Calculated band gaps of crystals that contain selenium

Using FLEUR, the band gaps were calculated at the LDA level for 6 crystals that contain selenium, and the values are summarised in the following table. Prior to these calculations, all structures were relaxed with r2SCAN+rVV10. The mean atomic mass given in the table is derived from the composition alone and is not a result of the calculations.

| crystal | structure | mean atomic mass (u) | band gap (eV) |
|---|---|---|---|
| Ge4Te2SeS | Pm | 82.1 | 0.413 |
| MoSe2 | P6_3/mmc | 84.6 | 0.833 |
| GeSn3Se4 | Pm | 93.1 | 0.500 |
| Sn4Te2SeS | Pm | 105.1 | 0.274 |
| Cd2TeSe | P4/nmm | 107.8 | 0.000 |
| Pb4Te2SeS | Pm | 149.4 | 0.520 |

At 0.833 eV, the band gap of MoSe2 is the largest in the set. The smallest value, 0.000 eV, belongs to Cd2TeSe. For the crystals in the table, the mean atomic mass and the band gap appear to be unrelated. Calculations of this kind do not show whether all of these crystals can be made, and some of them exist only on paper.